Crystals that contain antimony and their calculated density and volume per atom

We take 15 crystals that contain antimony and compare their density and volume per atom, calculated with PBE using GPAW. The mean atomic mass column comes from the formula alone, not from the calculations.

| crystal | structure | density (g/cm³) | mean atomic mass (u) | volume per atom (Å³) |
|---|---|---|---|---|
| B4SbN3 | P-43m | 4.89 | 26 | 8.8 |
| B2SbAs | R3m | 5.63 | 55 | 16.1 |
| AlGaSbN | P3m1 | 4.92 | 58 | 19.6 |
| Al2BSb2As | P3m1 | 4.42 | 64 | 24.0 |
| AlIn4SbP4 | Cm | 4.54 | 73 | 26.8 |
| AlIn2Sb2As | P3m1 | 5.01 | 96 | 31.8 |
| HgSbS2 | P3m1 | 5.36 | 97 | 29.9 |
| Ga2In4Sb3As3 | P-4m2 | 5.36 | 99 | 30.7 |
| In3SbAs2 | Pm | 5.40 | 103 | 31.6 |
| GeBiSbSe4 | I-4m2 | 6.25 | 103 | 27.3 |
| ZnSnSb2 | I-42d | 5.47 | 107 | 32.4 |
| GaIn3Sb4 | P-43m | 5.42 | 113 | 34.5 |
| PdSb | NiAs type | 8.97 | 114 | 21.1 |
| LuNiSb | half-Heusler | 9.58 | 118 | 20.5 |
| Tl2BiSbTe4 | C2/m | 7.37 | 156 | 35.2 |

As the mean atomic mass goes up, the density mostly goes up with it. The trend fails for HgSbS2 and B2SbAs. HgSbS2 leads in mean atomic mass, 97 u to 55 u, and yet its density of 5.36 g/cm³ is lower than the 5.63 g/cm³ of B2SbAs. Why is HgSbS2 less dense than B2SbAs when its atoms are heavier? Density is mean atomic mass over volume per atom. The volume per atom of HgSbS2 is 29.9 Å³, against 16.1 Å³ for B2SbAs, and that more than cancels the extra mass. GaIn3Sb4 and PdSb match in mean atomic mass, 113 u to 114 u, yet differ clearly in density, 5.42 g/cm³ to 8.97 g/cm³.